**Table of elastic constant C11 and longitudinal speed of sound: crystals of two elements**

The following 10 crystals of two elements were calculated with MACE-MPA-0 in MACE, and the table reports their elastic constant C11 and longitudinal speed of sound.

```
crystal     structure  C11 (GPa)  longitudinal speed of sound (km/s)
AcLa7           Fm-3m       35.9                                 2.6
LaIn6          P4/nbm       67.1                                 3.0
Cd2Pt    antifluorite       92.3                                 3.0
YBi         rock salt      120.9                                 3.5
MnFe5           P-3m1      196.6                                 4.1
KAs2      cubic Laves       77.0                                 4.2
Fe7W            Im-3m      275.9                                 5.7
FeRu        CsCl type      259.9                                 5.8
TiAl3          I4/mmm      199.5                                 8.4
NbN         NiAs type      584.9                                 8.7
```

A higher longitudinal speed of sound usually goes with a higher elastic constant C11 in this table. One departure concerns KAs2 and YBi. The longitudinal speed of sound is 4.2 km/s for KAs2 and 3.5 km/s for YBi, while the elastic constant C11 is 77.0 GPa and 120.9 GPa respectively, so the elastic constant C11 of KAs2 is lower despite the higher longitudinal speed of sound. Another exception concerns TiAl3 and Fe7W. Although the longitudinal speed of sound of TiAl3 (8.4 km/s) is higher than that of Fe7W (5.7 km/s), the elastic constant C11 of TiAl3 (199.5 GPa) is lower than that of Fe7W (275.9 GPa). Of all entries, NbN shows the highest longitudinal speed of sound (8.7 km/s). At the other end stands AcLa7, with 2.6 km/s.